For this exercise we take 10 crystals that contain scandium and tabulate their mean nearest-neighbour distance and band gap. Every value was calculated with PBEsol, using CP2K 2026.2.

```json
[
  {"crystal": "ScInF6", "structure": "R-3", "mean nearest-neighbour distance (Å)": 2.02, "band gap (eV)": 5.633},
  {"crystal": "ScGaN2", "structure": "R-3m", "mean nearest-neighbour distance (Å)": 2.17, "band gap (eV)": 1.406},
  {"crystal": "ScZnInC2", "structure": "P-4m2", "mean nearest-neighbour distance (Å)": 2.25, "band gap (eV)": 0.269},
  {"crystal": "ScBi", "structure": "rock salt", "mean nearest-neighbour distance (Å)": 2.99, "band gap (eV)": 0.000},
  {"crystal": "Sc2NiPd", "structure": "Heusler", "mean nearest-neighbour distance (Å)": 2.77, "band gap (eV)": 0.000},
  {"crystal": "LaScO3", "structure": "R-3c", "mean nearest-neighbour distance (Å)": 2.14, "band gap (eV)": 3.997},
  {"crystal": "MgSc2C2", "structure": "P-3m1", "mean nearest-neighbour distance (Å)": 2.35, "band gap (eV)": 0.000},
  {"crystal": "Lu2ScAlO6", "structure": "R-3", "mean nearest-neighbour distance (Å)": 1.99, "band gap (eV)": 4.227},
  {"crystal": "Ba2ScGaO4F2", "structure": "I4/mmm", "mean nearest-neighbour distance (Å)": 2.18, "band gap (eV)": 3.132},
  {"crystal": "Sc3InC", "structure": "Pm-3m", "mean nearest-neighbour distance (Å)": 2.44, "band gap (eV)": 0.000}
]
```

The mean nearest-neighbour distance and the band gap broadly move in opposite directions: the crystals with a larger mean nearest-neighbour distance are, for the most part, those with a smaller band gap. Compare ScInF6 with Lu2ScAlO6: ScInF6 has the larger mean nearest-neighbour distance, 2.02 Å as against 1.99 Å, and yet its band gap (5.633 eV) is larger than that of Lu2ScAlO6 (4.227 eV).